### Computed density, formation energy and mean nearest-neighbour distance for crystals of space group I4_1/amd

Values for density, formation energy and mean nearest-neighbour distance of 6 crystals of space group I4_1/amd come from SevenNet-0 calculations run in SevenNet 0.13.0. Mean atomic mass comes straight from the formula, not from the calculations.

| crystal | density (g/cm³) | mean atomic mass (u) | formation energy (eV/atom) | mean nearest-neighbour distance (Å) |
|---|---|---|---|---|
| ScPO4 | 3.59 | 23 | -2.941 | 1.66 |
| ZrSiO4 | 4.48 | 31 | -3.119 | 1.73 |
| ZrSiS4 | 3.15 | 41 | -0.928 | 2.21 |
| LaAgO2 | 6.86 | 70 | -2.130 | 2.44 |
| ZrSiSe4 | 4.69 | 73 | -0.684 | 2.37 |
| TaBiO4 | 7.78 | 76 | -2.164 | 1.95 |

At 2.44 Å, the mean nearest-neighbour distance of LaAgO2 is the largest here. The mean nearest-neighbour distance of ScPO4, 1.66 Å, is the smallest. A higher formation energy usually goes with a larger mean nearest-neighbour distance. One exception is ScPO4. Its formation energy is higher than that of ZrSiO4 (-2.941 eV/atom vs -3.119 eV/atom), but its mean nearest-neighbour distance is smaller (1.66 Å vs 1.73 Å). LaAgO2 and TaBiO4 have nearly the same formation energy (-2.130 eV/atom, -2.164 eV/atom) but clearly different mean nearest-neighbour distance: 2.44 Å vs 1.95 Å.